**Table of minimum optical phonon frequency, density and maximum zone-centre phonon frequency without LO shift for crystals of three elements**

The minimum optical phonon frequency, density and maximum zone-centre phonon frequency without LO shift of 12 crystals of three elements were obtained from WC calculations run in SIESTA, and the results are tabulated here.

| crystal | structure | min. optical phonon at Γ (cm⁻¹) | density (g/cm³) | max. phonon at Γ, no LO shift (cm⁻¹) |
|---|---|---|---|---|
| MgSiO3 | R32 | 204 | 3.771 | 818 |
| BaPbCl6 | R-3m | -59 | 4.104 | 264 |
| FeRuS4 | P2/m | 180 | 5.532 | 489 |
| BaPbBr6 | R-3m | -43 | 5.090 | 168 |
| GaInP2 | R3m | 61 | 4.424 | 352 |
| Ca2SiO4 | I4/mmm | 204 | 3.852 | 756 |
| LaAlO3 | cubic perovskite | 157 | 6.560 | 690 |
| AgGaS2 | I-42d | 26 | 4.703 | 355 |
| KNa2Cl3 | Immm | 72 | 2.093 | 211 |
| VAlFe2 | Heusler | 253 | 6.964 | 397 |
| CsLaCl4 | R-3m | 43 | 3.514 | 247 |
| Na6BiP | P-6m2 | 59 | 2.871 | 216 |

Where the minimum optical phonon frequency was higher, the maximum zone-centre phonon frequency without LO shift was usually higher too. One counterexample was KNa2Cl3, whose minimum optical phonon frequency of 72 cm⁻¹ was higher than that of AgGaS2, at 26 cm⁻¹. Its maximum zone-centre phonon frequency without LO shift, 211 cm⁻¹, was nevertheless lower than the 355 cm⁻¹ found for AgGaS2. Another exception concerned VAlFe2 and LaAlO3. Although VAlFe2 had the higher minimum optical phonon frequency, at 253 cm⁻¹ against 157 cm⁻¹, its maximum zone-centre phonon frequency without LO shift was lower, at 397 cm⁻¹ against 690 cm⁻¹ for LaAlO3. The 3 crystals that contain oxygen had a mean minimum optical phonon frequency of 188 cm⁻¹, the others one of 66 cm⁻¹. The calculated minimum optical phonon frequency was highest for VAlFe2 (253 cm⁻¹) and lowest for BaPbCl6 (-59 cm⁻¹). A negative frequency in the following table was the record of an imaginary phonon mode. Such a mode showed that the structure could not remain stable in the form that was computed.